# Crystals that contain indium: effective hole mass and density

The data cover 11 crystals that contain indium. Their effective hole mass and density were computed in the unnamed plane-wave code at the r2SCAN level.

| crystal | structure | hole mass (mₑ) | density (g/cm³) |
|---|---|---|---|
| Hf2InPt2Sb | I-42d | 0.39 | 12.764 |
| Ga3In2AsN4 | P1 | 0.17 | 6.389 |
| Ga3InN4 | P3m1 | 0.47 | 6.365 |
| Al3In2N5 | Immm | 0.60 | 6.217 |
| InTlS2 | I222 | 0.55 | 6.077 |
| GaInBN3 | P3m1 | 0.38 | 6.023 |
| VInO4 | Cmmm | 1.90 | 5.662 |
| Al2GaInN4 | Cm | 0.62 | 5.154 |
| In3AsP2 | Cc | 0.12 | 5.002 |
| Sc8Al2GaInN12 | P-1 | 0.72 | 4.903 |
| AlGa2In2P5 | Cm | 0.25 | 4.090 |

No clear link between the density and the effective hole mass appears in these data.